### The density and mean nearest-neighbour distance of crystals of two elements

Listed below are the density and mean nearest-neighbour distance of 10 crystals of two elements, as calculated in UPET 0.3.1 with PET-MAD-S 1.6. The mean atomic mass listed in the table is not a result of the calculations but follows directly from the chemical formula.

```
crystal   structure  mean atomic mass (u)  density (g/cm³)  mean nearest-neighbour distance (Å)
Ge7Pb          Amm2                 89.45              5.9                                2.506
Ge7C           Amm2                 65.05              5.2                                2.239
NbN           P-62m                 53.46              7.7                                2.080
Sb2O3          Fdd2                 58.30              4.5                                1.961
YTl3     Cu3Au type                175.51             11.0                                3.347
GaPb           R-3m                138.46              8.8                                3.182
HfC         WC type                 95.25             12.1                                2.359
ZnAg3    Cu3Au type                 97.25              9.8                                2.860
TaAg         P4/nmm                144.41             13.6                                2.802
Ta7Ir          Pm-3                182.36             17.3                                2.669
```

- Among these crystals, the mean nearest-neighbour distance is largest for YTl3 (3.347 Å) and smallest for Sb2O3 (1.961 Å).
- On the whole, the mean nearest-neighbour distance is larger where the mean atomic mass is higher.
- Ta7Ir departs from this tendency: its mean atomic mass is higher than that of GaPb (182.36 u against 138.46 u), yet its mean nearest-neighbour distance is smaller (2.669 Å against 3.182 Å).